### Band gaps in crystals that contain nitrogen

For 8 crystals that contain nitrogen, the band gaps given below were calculated with revPBE, using GPAW 26.7.0. The structures used here had been relaxed previously with a separate method, LDA. The column of mean atomic mass depends only on the formula of each crystal, not on the calculations.

| crystal | mean atomic mass (u) | band gap (eV) |
|---|---|---|
| Si3N4 (P6_3/m) | 20.0 | 4.3 |
| MgSiN2 (Pna2_1) | 20.1 | 4.3 |
| Si5GeN8 (I-4) | 23.2 | 3.8 |
| ScAlN2 (Pmmn) | 25.0 | 0.9 |
| SiGeN2O (Cc) | 28.9 | 4.2 |
| MgGeN2 (Pna2_1) | 31.2 | 3.0 |
| Ge3N4 (P6_3/m) | 39.1 | 2.4 |
| Sn3N4 (P6_3/m) | 58.9 | 0.3 |

Where the band gap is larger, the mean atomic mass is mostly lower. Contrary to this tendency, the mean atomic mass of MgGeN2 (31.2 u) is higher than that of ScAlN2 (25.0 u), even though the band gap of MgGeN2 (3.0 eV) is larger than that of ScAlN2 (0.9 eV). The band gap decreases at every step of the series Si3N4 4.3 eV, Ge3N4 2.4 eV, Sn3N4 0.3 eV, where a single element moves down its group. The 4 crystals in the table that contain silicon differ in mean band gap from the others: 4.2 eV compared with 1.6 eV.